### Data brief on crystals that contain molybdenum: volume per atom and density

I ran rVV10 calculations in VASP 6.6.1 on 16 crystals that contain molybdenum, and the table below collects their volume per atom and density. I took the mean atomic mass from the formula, not from the calculations.

| crystal | volume per atom (Å³) | density (g/cm³) | mean atomic mass (u) |
|---|---|---|---|
| TaReMoP3 (Amm2) | 15.25 | 10.09 | 92.7 |
| ReMoTe4 (P-6m2) | 27.03 | 8.12 | 132.1 |
| TaMoTe4 (P-6m2) | 27.58 | 7.90 | 131.2 |
| ReMoSe4 (P-6m2) | 21.46 | 7.71 | 99.7 |
| PtMoTe2S2 (P3m1) | 22.58 | 7.48 | 101.7 |
| WMoTe2S2 (P-6m2) | 22.30 | 7.44 | 99.9 |
| MoTe2 (R3m) | 26.78 | 7.26 | 117.0 |
| WMoTeS3 (P3m1) | 20.36 | 6.85 | 83.9 |
| ReMoS4 (P-6m2) | 18.50 | 6.14 | 68.4 |
| WMoO6 (Pm) | 12.84 | 6.07 | 47.0 |
| MoSn3Se8 (P-6m2) | 25.00 | 6.00 | 90.3 |
| MoSnSeS3 (P3m1) | 21.99 | 4.91 | 65.0 |
| MoS2 (P6_3/mmc) | 18.49 | 4.79 | 53.4 |
| MoO3 (P2_1/m) | 12.86 | 4.65 | 36.0 |
| NbMo2SnS8 (P-6m2) | 20.00 | 4.57 | 55.0 |
| CrMoO6 (Pm) | 12.33 | 4.11 | 30.5 |

The volume per atom is largest for TaMoTe4 and smallest for CrMoO6, at 27.58 Å³ and 12.33 Å³ respectively. On the whole, the volume per atom follows the mean atomic mass: a higher mean atomic mass mostly comes with a larger volume per atom. TaReMoP3 and MoSnSeS3 do not fit the tendency. With 92.7 u against 65.0 u, TaReMoP3 has the higher mean atomic mass, while its volume per atom of 15.25 Å³ is smaller than the 21.99 Å³ of MoSnSeS3. Down the group, the volume per atom grows step by step: ReMoS4 18.50 Å³, ReMoSe4 21.46 Å³, ReMoTe4 27.03 Å³.